### Values of band gaps for crystals with the cubic perovskite structure

Below are 10 crystals with the cubic perovskite structure with their band gaps. The values come from calculations with WC, run in GPAW 26.7.0. The structures were relaxed with PBEsol before these calculations. The mean atomic mass comes from the chemical formula, not from the calculations.

| crystal | mean atomic mass (u) | band gap (eV) |
|---|---|---|
| CaTaO3 | 53.80 | 0.000 |
| CsPbBr3 | 115.96 | 1.363 |
| SrMnO3 | 38.11 | 0.524 |
| SrHfO3 | 62.82 | 3.708 |
| HfPbO3 | 86.74 | 2.345 |
| LaVO3 | 47.57 | 0.000 |
| AgWO3 | 67.94 | 0.000 |
| SrTiO3 | 36.70 | 1.858 |
| LaAlO3 | 42.78 | 3.453 |
| LuVO3 | 54.78 | 0.000 |

The mean atomic mass does not follow the band gap in any clear way.